Minimum direct gap and formation energy calculated for crystals that contain tungsten

For 9 crystals that contain tungsten we calculated the minimum direct gap and formation energy with PBEsol, using Quantum ESPRESSO. The results are collected in the table below.

| crystal | structure | minimum direct gap (eV) | formation energy (eV/atom) |
|---|---|---|---|
| Na2WO4 | spinel | 4.96 | -2.16 |
| La2WO6 | I-42m | 4.19 | -2.97 |
| CaWO4 | I4_1/a | 4.02 | -2.69 |
| Li2TiWO6 | R3 | 3.66 | -2.54 |
| Na2WSnO6 | R-3 | 3.08 | -2.00 |
| Ga3In3WO12 | R3 | 2.38 | -1.83 |
| HfWO5 | Pmc2_1 | 0.76 | -2.51 |
| Cu2WO4 | spinel | 0.75 | -1.20 |
| WSe3 | P4/ncc | 0.46 | -0.05 |

Crystals with a higher formation energy generally have a smaller minimum direct gap. This tendency is not without exceptions. Na2WO4 has a higher formation energy than CaWO4 (-2.16 eV/atom against -2.69 eV/atom), yet its minimum direct gap is larger (4.96 eV against 4.02 eV). With formation energies of -2.54 eV/atom and -2.51 eV/atom, Li2TiWO6 and HfWO5 are nearly matched, but the minimum direct gap of Li2TiWO6 is 3.66 eV and that of HfWO5 is 0.76 eV.